# Results for crystals of space group P3m1: minimum direct gaps

Below, the minimum direct gaps are listed for 13 crystals of space group P3m1. These values were obtained from calculations with LDA in GPAW 26.7.0 with local orbitals. Structural relaxation had been carried out beforehand with rev-vdW-DF2. No calculation was needed for the mean atomic mass, since it follows from the formula.

```
crystal     mean atomic mass (u)  minimum direct gap (eV)
Ga3B3PN5                    28.6                      0.3
GeBiSb3S7                   72.6                      0.3
BePbSeS                     81.8                      0.7
ZnPbSeS                     95.9                      1.5
Ge2BiSbSe5                  96.8                      0.2
Zn2GeTe3                    97.7                      1.0
Zn2SnTe3                   105.4                      1.0
W4Se7S                     110.0                      1.0
CdGeSb2Te5                 118.5                      0.3
Zn2PbTe3                   120.1                      1.2
GeBiSb3Te7                 128.3                      0.2
HgPbSeS                    129.7                      0.4
W4Te5Se3                   134.2                      0.9
```

For ZnPbSeS and Ge2BiSbSe5, the mean atomic mass is nearly the same, 95.9 u against 96.8 u. Their minimum direct gaps, however, are clearly different, 1.5 eV against 0.2 eV. When the crystals are compared by mean atomic mass and by minimum direct gap, no clear connection between the two is found. The 4 crystals that contain zinc have a mean minimum direct gap of 1.2 eV, and the others one of 0.5 eV.